# Calculated formation energy, mean nearest-neighbour distance, Fermi velocity and density of states near the Fermi level of crystals of two elements

We calculated the formation energy, mean nearest-neighbour distance, Fermi velocity and density of states near the Fermi level of 17 crystals of two elements with revTPSS as implemented in VASP, and the values are collected in the table.

| crystal | structure | formation energy (eV/atom) | mean nearest-neighbour distance (Å) | mean Fermi velocity (×10⁵ m/s) | DOS within 0.2 eV of the Fermi level (states/eV per atom) |
|---|---|---|---|---|---|
| PaN | wurtzite | -1.0871 | 2.20 | 2.008 | 1.2 |
| NbN | rock salt | -0.9075 | 2.22 | 8.023 | 0.5 |
| TiRh | CsCl type | -0.7068 | 2.66 | 3.494 | 1.4 |
| InRh | CsCl type | -0.4705 | 2.77 | 4.095 | 0.5 |
| ScAl2 | P6/mmm | -0.4635 | 2.72 | 5.486 | 0.4 |
| PtW | Pmma | -0.2551 | 2.72 | 4.040 | 0.6 |
| InSn | R-3m | -0.0605 | 3.30 | 13.463 | 0.5 |
| SnSb | rock salt | -0.0548 | 3.05 | 13.702 | 0.4 |
| InSn | CsCl type | -0.0442 | 3.23 | 13.455 | 0.5 |
| Ca3Al | Fm-3m | -0.0286 | 3.42 | 3.981 | 0.7 |
| AgSn | R-3m | -0.0278 | 2.93 | 12.987 | 0.3 |
| AlSb | Cmcm | 0.0058 | 2.80 | 8.658 | 0.3 |
| CdPb | WC type | 0.0849 | 3.29 | 12.345 | 0.5 |
| Cd2Ge | antifluorite | 0.1285 | 2.78 | 9.536 | 0.2 |
| PtIr | Cmmm | 0.2306 | 2.67 | 5.730 | 1.2 |
| PtIr | CsCl type | 0.4099 | 2.68 | 3.682 | 1.5 |
| AgW | Pmma | 0.6756 | 2.68 | 4.434 | 0.7 |

With 13.702 ×10⁵ m/s, SnSb showed the highest Fermi velocity of all entries. At the other end, the Fermi velocity of PaN was 2.008 ×10⁵ m/s. In most cases, a higher density of states near the Fermi level was accompanied by a lower Fermi velocity. An exception was InSn (R-3m), whose density of states near the Fermi level of 0.5 states/eV per atom exceeded the 0.3 states/eV per atom of AlSb, while its Fermi velocity of 13.463 ×10⁵ m/s was higher than the 8.658 ×10⁵ m/s of AlSb. Averaged over the 4 crystals that contain tin, the Fermi velocity was 13.402 ×10⁵ m/s, whereas the average over the rest was 5.809 ×10⁵ m/s.